# Point defects in crystals that contain sulfur and their calculated maximum gap near the Fermi level and change in volume per atom

Below are the maximum gap near the Fermi level and change in volume per atom of 14 point defects in crystals that contain sulfur. All values were calculated at the PBEsol level with CP2K.

| crystal | crystal structure | defect | max. gap near the Fermi level (eV) | change in volume (%) |
|---|---|---|---|---|
| Pb2SeS | R-3m | 25% P | 0.235 | -1.4 |
| CuSbS2 | Pnma | 12.5% Zn | 0.294 | 0.5 |
| CuInS2 | I-42d | 25% Li | 0.298 | -3.1 |
| BaAg2S2 | C2/m | 12.5% As, −3% biaxial strain in the (10-10) plane | 0.407 | 0.8 |
| Sr2ZnCu2S2O2 | I4/mmm | 10% Cl | 0.529 | 5.0 |
| K2Sb4S7 | C2/c | Si-doped, cell of 26 atoms | 0.605 | -1.8 |
| BaS | I4/mmm | 25% Sb, +1% biaxial strain in the (001) plane | 0.726 | 3.9 |
| SnS2 | Fd-3m | Br-doped, cell of 24 atoms | 0.889 | 1.5 |
| TlBS3 | P2_1/c | 12.5% Si | 0.902 | 0.2 |
| CdS | zinc blende | Sc-doped, cell of 32 atoms | 1.097 | 0.8 |
| Sc2CdS4 | spinel | Ca-doped, cell of 28 atoms | 1.211 | 1.7 |
| AlAgS2 | P3m1 | 5.56% Se | 1.537 | 1.4 |
| Li3BS3 | Pnma | Ge-doped, cell of 28 atoms | 1.595 | -3.7 |
| Al2CdS4 | I-4 | 25% Si | 2.113 | 1.9 |

Ge-doped Li3BS3 shows the smallest change in volume per atom (-3.7 %), and Sr2ZnCu2S2O2 with 10% Cl the largest (5.0 %). The maximum gap near the Fermi level and the change in volume per atom vary largely independently of each other in these data. With maximum gaps near the Fermi level of 0.294 eV and 0.298 eV, CuSbS2 with 12.5% Zn and CuInS2 with 25% Li hardly differ in this respect, whereas their changes in volume per atom of 0.5 % and -3.1 % do.